# Point defects in crystals that contain ruthenium, calculated change in volume per atom and substitution energy

The table lists change in volume per atom and substitution energy for 6 point defects in crystals that contain ruthenium, calculated with SevenNet-0 in SevenNet 0.13.0.

```
crystal   crystal structure                                                              defect  change in volume (%)  substitution energy (eV)
Al12CuRu               Amm2                                          Cd-doped, cell of 56 atoms                   1.4                       0.5
LiGa2Ru             Heusler                                          Zn-doped, cell of 32 atoms                   0.6                       0.9
TaRu3            Cu3Au type                                          Fe-doped, cell of 32 atoms                  −0.5                       0.3
EuRu4P12               Im-3                                          Os-doped, cell of 34 atoms                   0.1                       0.3
IrRuO4                 Cmmm  P-doped, −1.5% biaxial strain in the (100) plane, cell of 24 atoms                   2.8                       3.2
Al4NiRu                R-3m                                          Co-doped, cell of 24 atoms                  −1.5                      −0.1
```

Substitution energy spans from −0.1 eV for Co-doped Al4NiRu to 3.2 eV for P-doped IrRuO4. Change in volume per atom tends to be larger where substitution energy is higher. Compare Zn-doped LiGa2Ru and Cd-doped Al12CuRu. Zn-doped LiGa2Ru has a higher substitution energy (0.9 eV vs 0.5 eV), but its change in volume per atom is smaller: 0.6 % vs 1.4 %.